Using MACE 0.3.16, we computed the volume per atom and density of 19 crystals of space group I-42m that contain oxygen at the MACE-MPA-0 level. The results are listed in the table. The mean atomic mass listed in the table is not a calculated quantity but follows directly from the chemical formula. Whether all of these crystals can actually be made is not something these calculations can show, and some are known only on paper.

```json
[
  {"crystal": "NaScSn2O6", "volume per atom (Å³)": 12.50, "density (g/cm³)": 5.3, "mean atomic mass (u)": 40.1},
  {"crystal": "YAl2BiO6", "volume per atom (Å³)": 10.78, "density (g/cm³)": 6.9, "mean atomic mass (u)": 44.8},
  {"crystal": "CrBi2O6", "volume per atom (Å³)": 15.42, "density (g/cm³)": 6.8, "mean atomic mass (u)": 62.9},
  {"crystal": "NaLaZr2O6", "volume per atom (Å³)": 13.95, "density (g/cm³)": 5.2, "mean atomic mass (u)": 44.0},
  {"crystal": "NaLaTi2O6", "volume per atom (Å³)": 11.80, "density (g/cm³)": 5.0, "mean atomic mass (u)": 35.4},
  {"crystal": "YScAl2O6", "volume per atom (Å³)": 9.95, "density (g/cm³)": 4.7, "mean atomic mass (u)": 28.4},
  {"crystal": "SrCaPb2O6", "volume per atom (Å³)": 14.87, "density (g/cm³)": 7.1, "mean atomic mass (u)": 63.8},
  {"crystal": "HfAl2PbO6", "volume per atom (Å³)": 10.71, "density (g/cm³)": 8.3, "mean atomic mass (u)": 53.6},
  {"crystal": "GeSn3O8", "volume per atom (Å³)": 11.21, "density (g/cm³)": 6.9, "mean atomic mass (u)": 46.4},
  {"crystal": "SrAl2SnO6", "volume per atom (Å³)": 10.74, "density (g/cm³)": 5.5, "mean atomic mass (u)": 35.6},
  {"crystal": "LaSc2BiO6", "volume per atom (Å³)": 13.45, "density (g/cm³)": 6.6, "mean atomic mass (u)": 53.4},
  {"crystal": "LaTi2O6", "volume per atom (Å³)": 13.06, "density (g/cm³)": 4.7, "mean atomic mass (u)": 36.7},
  {"crystal": "GaCd2AgO4", "volume per atom (Å³)": 15.57, "density (g/cm³)": 6.2, "mean atomic mass (u)": 58.3},
  {"crystal": "ZrNb2SnO8", "volume per atom (Å³)": 11.46, "density (g/cm³)": 6.3, "mean atomic mass (u)": 43.6},
  {"crystal": "Zr2TiSnO8", "volume per atom (Å³)": 11.42, "density (g/cm³)": 5.8, "mean atomic mass (u)": 39.8},
  {"crystal": "HfTiGe2O8", "volume per atom (Å³)": 10.61, "density (g/cm³)": 6.5, "mean atomic mass (u)": 41.6},
  {"crystal": "NaScHf2O6", "volume per atom (Å³)": 12.57, "density (g/cm³)": 6.9, "mean atomic mass (u)": 52.1},
  {"crystal": "CaLi2GeO4", "volume per atom (Å³)": 11.42, "density (g/cm³)": 3.5, "mean atomic mass (u)": 23.8},
  {"crystal": "BaSrTa2N2O4", "volume per atom (Å³)": 13.89, "density (g/cm³)": 8.1, "mean atomic mass (u)": 67.9}
]
```

In general, the mean atomic mass increases with the density, so that a higher density mostly goes along with a higher mean atomic mass. This trend is not without exceptions. YAl2BiO6 has a higher density than GaCd2AgO4 (6.9 g/cm³ against 6.2 g/cm³), yet its mean atomic mass is lower (44.8 u against 58.3 u). The comparison between GaCd2AgO4 and YAl2BiO6 is settled by the space each atom occupies. With a volume per atom of 15.57 Å³ against 10.78 Å³, the atoms of GaCd2AgO4 are spread more widely, so that GaCd2AgO4 is the less dense crystal even though its atoms are heavier, since density is mean atomic mass over volume per atom. Zr2TiSnO8 and NaLaZr2O6 provide another counterexample, since Zr2TiSnO8 combines the higher density of the two (5.8 g/cm³ vs. 5.2 g/cm³) with a mean atomic mass that is lower than that of NaLaZr2O6 (39.8 u vs. 44.0 u). Because density is the ratio of mean atomic mass to volume per atom, NaLaZr2O6 can be less dense than Zr2TiSnO8 while having the heavier atoms. Its atoms take up more room (13.95 Å³ compared with 11.42 Å³), and this fully explains the difference. YAl2BiO6 and CrBi2O6 have nearly the same density (6.9 g/cm³ and 6.8 g/cm³) but clearly different values of the mean atomic mass (44.8 u and 62.9 u).